The band gaps of crystals of two elements

This table covers 12 crystals of two elements. Their band gaps were obtained from calculations with r2SCAN+D3(BJ)-ATM in the unnamed code. The calculations start from structures that had already been relaxed with r2SCAN. The mean atomic mass is given by the composition alone and requires no calculation of the crystal.

| crystal | structure | mean atomic mass (u) | band gap (eV) |
|---|---|---|---|
| HgS | R3m | 116.33 | 0.000 |
| Ag3Sn | Pmmn | 110.58 | 0.000 |
| WN | P6_3/mmc | 98.92 | 0.000 |
| Cu3Sn | Pmmn | 77.34 | 0.000 |
| HfO2 | rutile | 70.16 | 4.525 |
| BeTe | zinc blende | 68.31 | 2.375 |
| La2O3 | P-3m1 | 65.16 | 4.226 |
| MoN | P6_3/mmc | 54.98 | 0.000 |
| ZnS | R3m | 48.72 | 2.762 |
| MgF2 | rutile | 20.77 | 8.070 |
| Al4C3 | R-3m | 20.57 | 1.705 |
| SiO2 | rutile | 20.03 | 6.528 |

Where the mean atomic mass is higher, the band gap is usually smaller. One departure from the trend concerns HfO2 and Al4C3. The mean atomic mass is 70.16 u for HfO2 and 20.57 u for Al4C3, while the band gap is 4.525 eV and 1.705 eV respectively, so the band gap of HfO2 is larger. The tendency is also broken by BeTe and MoN, since the higher mean atomic mass belongs to BeTe (68.31 u, against 54.98 u for MoN) while BeTe has the larger band gap (2.375 eV, against 0.000 eV). The mean band gap is 5.093 eV for the 3 crystals that contain oxygen and 1.657 eV for all other crystals in the table. The mean atomic mass hardly distinguishes MgF2 from Al4C3, at 20.77 u and 20.57 u, whereas the band gap differs clearly: 8.070 eV against 1.705 eV.